We calculated the maximum zone-centre phonon frequency without LO shift, density, mean nearest-neighbour distance and minimum optical phonon frequency of 20 crystals that contain carbon with PET-OMat-S, using UPET 0.3.1, and collected the results in the table below.

| crystal | max. phonon at Γ, no LO shift (cm⁻¹) | density (g/cm³) | mean nearest-neighbour distance (Å) | min. optical phonon at Γ (cm⁻¹) |
|---|---|---|---|---|
| Si3Ge5Pb3C (P3m1) | 441.25 | 6.0 | 2.432 | 22.9 |
| Nb6P5C (P2/m) | 606.48 | 6.4 | 2.401 | -128.2 |
| Sn5C3 (Cm) | 507.95 | 6.3 | 2.298 | 28.8 |
| TiNbSiC (R3m) | 632.12 | 5.5 | 2.294 | 162.7 |
| MgAu2C2 (P-3m1) | 307.07 | 10.3 | 2.282 | -122.5 |
| LaRe2SiC (Cmcm) | 779.92 | 11.0 | 2.247 | 43.9 |
| MoC (WC type) | 585.59 | 8.6 | 2.197 | 547.0 |
| HfCrC2 (P4/mmm) | 705.11 | 9.7 | 2.196 | -179.1 |
| TiTa2VC4 (Pmmm) | 732.12 | 10.0 | 2.180 | 117.5 |
| Ta2AlC3 (Cmcm) | 699.74 | 10.9 | 2.173 | 110.4 |
| VInSnC (P3m1) | 806.40 | 6.1 | 2.158 | 50.1 |
| Li2As2C (I4/mmm) | 1037.32 | 2.1 | 2.147 | 50.6 |
| ZrSi3Ge3C (R3m) | 742.15 | 4.4 | 2.136 | -58.1 |
| Nb3Ru3CN5 (P4mm) | 666.59 | 8.7 | 2.124 | -206.9 |
| Si5Ge4Sn3C4 (Pm) | 814.45 | 4.9 | 2.119 | -34.1 |
| W2C (Pbcn) | 709.63 | 16.6 | 2.118 | 102.1 |
| Si5C (P31m) | 692.48 | 2.6 | 2.102 | 134.5 |
| HfSi3Ge2C2 (Amm2) | 769.28 | 5.4 | 2.067 | -89.9 |
| NbSi4C5 (P3m1) | 848.16 | 3.9 | 1.924 | 86.2 |
| LiPC2O6 (R32) | 1344.68 | 2.6 | 1.474 | -234.8 |

The highest minimum optical phonon frequency belongs to MoC (547.0 cm⁻¹), the lowest minimum optical phonon frequency to LiPC2O6 (-234.8 cm⁻¹). There is no obvious link between the minimum optical phonon frequency and the maximum zone-centre phonon frequency without LO shift here. Some frequencies here may be negative. Those are imaginary, and they mean the structure does not hold in this form.